Using VASP at the PBEsol level, we have calculated the density, band gap and volume per atom of 13 crystals of space group P-43m. The results are collected in the table below. The column for mean atomic mass is taken from the formula and is not a result of the calculations.

| crystal | density (g/cm³) | band gap (eV) | mean atomic mass (u) | volume per atom (Å³) |
|---|---|---|---|---|
| Cs4TiSe4 | 4.189 | 2.15 | 99.49 | 39.4 |
| BaLi3GaTe4 | 4.180 | 1.25 | 82.03 | 32.6 |
| Hg3PbSe4 | 7.451 | 0.31 | 140.61 | 31.3 |
| K3Na5S4 | 1.855 | 2.33 | 30.04 | 26.9 |
| Mg3CdSe4 | 3.905 | 1.93 | 62.65 | 26.6 |
| Nb2Cd3As4 | 6.400 | 0.00 | 91.41 | 23.7 |
| Y3ScPt4Sb4 | 9.648 | 0.50 | 131.59 | 22.6 |
| CaMg7Ge4 | 3.085 | 0.41 | 41.73 | 22.5 |
| Zr4Co4Bi3Sb | 9.821 | 0.99 | 112.44 | 19.0 |
| Cu3SbS4 | 4.811 | 0.00 | 55.08 | 19.0 |
| Nb4Co4SiGe3 | 7.972 | 1.01 | 71.11 | 14.8 |
| Pd4SnN4 | 7.908 | 0.00 | 66.71 | 14.0 |
| Ga4PN3 | 5.480 | 0.00 | 43.99 | 13.3 |

On the whole, the data show a positive tendency, with a higher density mostly found alongside a higher mean atomic mass. Comparing Cs4TiSe4 with Pd4SnN4 illustrates a departure from the trend. With a mean atomic mass of 99.49 u against 66.71 u, Cs4TiSe4 might be expected to follow the pattern, yet its density of 4.189 g/cm³ is lower than the 7.908 g/cm³ found for Pd4SnN4. The atoms of Cs4TiSe4 take up more room than those of Pd4SnN4 (39.4 Å³ against 14.0 Å³ per atom), and this accounts for its lower density in spite of their greater mass. The highest density in the table belongs to Zr4Co4Bi3Sb (9.821 g/cm³), and the lowest to K3Na5S4 (1.855 g/cm³).